# Crystals that contain arsenic: density, elastic constant C11, band gap and Debye temperature

For this table we took 7 crystals that contain arsenic and ran PBE calculations in VASP 6.6.1 to get their density, elastic constant C11, band gap and Debye temperature.

```
crystal           density (g/cm³)  C11 (GPa)  band gap (eV)  elastic Debye temperature (K)
InBAsN (P3m1)                 5.8        206            0.0                            436
Tl2SnAs2S6 (P-3)              4.9         67            1.0                            172
Al5As2PN2 (R3m)               3.3        114            0.0                            370
Ga3As2P (P3m1)                4.7        131            0.5                            354
AlInAs2 (P3m1)                4.6        101            0.4                            288
Ga3BAs4 (P-43m)               5.1        121            0.5                            370
Ga7As2P5 (R3m)                4.3        144            1.0                            393
```

For Debye temperature, the range ran from 172 K for Tl2SnAs2S6 up to 436 K for InBAsN. As a tendency rather than a strict rule, the crystals with the higher Debye temperatures also had the higher elastic constants C11. Al5As2PN2 and Ga3As2P were among the cases that broke the trend. With 370 K, Al5As2PN2 had a Debye temperature that was higher than the 354 K of Ga3As2P, and still its elastic constant C11 of 114 GPa was lower than the 131 GPa of Ga3As2P.